Each row is one of 8 films with (11-20) faces, and the columns give the band gap and surface energy. The numbers are calculated, using PBEsol as implemented in VASP 6.6.1.

```
crystal            crystal structure   film  band gap (eV)  surface energy (J/m²)
Be4CdSe2S3(11-20)                R3m  7.2 Å          2.697                   0.41
MgPbSeS(11-20)                 P-6m2  3.9 Å          2.037                   0.24
CdPbSeS(11-20)                   R3m  6.0 Å          1.402                   0.35
SnPb4TeS4(11-20)                 R3m  4.2 Å          1.395                   0.25
AlInCu2O4(11-20)                R-3m  7.7 Å          0.305                   0.87
Ag2PdSn(11-20)                  P3m1  7.7 Å          0.000                   0.80
MoN(11-20)                  P6_3/mmc  4.2 Å          0.000                   2.68
AgAu2(11-20)                   P-3m1  4.3 Å          0.000                   1.28
```

As a rough pattern, crystals with a larger band gap tend to have a lower surface energy, though not every pair follows it. Be4CdSe2S3(11-20) and SnPb4TeS4(11-20) go against the trend. Be4CdSe2S3(11-20) has the larger band gap of the two (2.697 eV versus 1.395 eV), but its surface energy of 0.41 J/m² is higher than the 0.25 J/m² we get for SnPb4TeS4(11-20). If we split the table, the 4 crystals that contain sulfur average 0.31 J/m² in surface energy, and the others average 1.41 J/m². The surface energy spans from 0.24 J/m² for MgPbSeS(11-20) up to 2.68 J/m² for MoN(11-20).